The table below lists the formation energy, density and volume per atom of 17 crystals of space group I4/mmm, all calculated with MACE-MPA-0 in MACE 0.3.16.

```
crystal        formation energy (eV/atom)  density (g/cm³)  volume per atom (Å³)
YAgPt2O4                          −1.2184            9.997                13.515
MnAl2Ni3                          −0.4901            6.471                12.188
La2TeO2                           −3.1509            6.533                22.236
Ba4ZrHf2TiO12                     −3.4112            7.059                14.554
ZrNb2CN2                          −0.9868            7.532                11.650
Ti2Sb                             −0.4805            6.457                18.644
Ba2HfO4                           −3.2954            7.149                17.161
Na2HgO2                           −1.1812            5.655                16.359
Ta2O5                             −2.9135            5.527                18.965
Ba2SrHf4SnO12                     −3.2893            7.918                14.544
Hf2Cd                             −0.0922           11.741                22.130
FeNi2Pd                           −0.0441            9.346                12.421
FeCoNi4Pt6                        −0.1275           15.506                13.565
HfCd3                              0.0575           10.091                21.216
Nb5SbO6                           −1.8044            6.978                13.530
PaC2                              −0.3778           10.685                13.212
AgPt2BiO4                         −0.5252           11.525                13.887
```

- The volume per atom ranges from 11.650 Å³ for ZrNb2CN2 up to 22.236 Å³ for La2TeO2.
- As far as this table goes, the volume per atom and the density are not related in any obvious way.
- We get the density by dividing the mean atomic mass in u by the volume per atom in Å³. The factor 1.6605 converts the result to g/cm³.
- FeCoNi4Pt6 and Nb5SbO6 have nearly the same volume per atom, 13.565 Å³ and 13.530 Å³, but clearly different values of the density, 15.506 g/cm³ and 6.978 g/cm³.